Outward shift of the neighbours and maximum shift of a host atom in point defects in crystals that contain molybdenum

The outward shift of the neighbours and maximum shift of a host atom of 11 point defects in crystals that contain molybdenum were calculated with PET-OMat-S, using UPET, and are collected in the table.

```
crystal,crystal structure,defect,mean outward shift of neighbours (Å),max. shift of a host atom (Å)
WMoSi4,Cmme,"Mo-on-W antisite, cell of 36 atoms",-0.002,0.004
WMo2C3,P-6m2,"C vacancy (next to 6 Mo), cell of 23 atoms",0.018,0.028
TaW6Mo,R-3m,"Mo vacancy, cell of 31 atoms",-0.029,0.038
TiMoC2,R-3m,"Mo-on-Ti antisite, cell of 28 atoms",0.012,0.049
Al5Mo,P6_322,"Al vacancy (site 2 of 3), cell of 47 atoms",-0.041,0.085
WMoSi3Ge,P4mm,"Ge-on-Mo antisite, cell of 24 atoms",0.068,0.097
WMoN2,P3m1,"Mo vacancy (site 2 of 2), cell of 31 atoms",0.005,0.097
WMo2Ge6,C222,"W vacancy, cell of 35 atoms",-0.055,0.107
W2Mo2Si5Ge3,Pm,"Si-on-W antisite (next to 4 Ge and 6 Si), cell of 24 atoms",0.041,0.152
GaMo4S8,F-43m,"Ga-on-S antisite (4-fold site), cell of 26 atoms",0.098,0.195
WMoO6,P4mm,"W vacancy, cell of 31 atoms",-0.033,0.293
```

No clear relation between outward shift of the neighbours and maximum shift of a host atom is apparent in this table. With 0.098 Å, the Ga-on-S antisite in GaMo4S8 shows the largest outward shift of the neighbours of the crystals listed, whereas the W vacancy in WMo2Ge6 shows the smallest outward shift of the neighbours, -0.055 Å.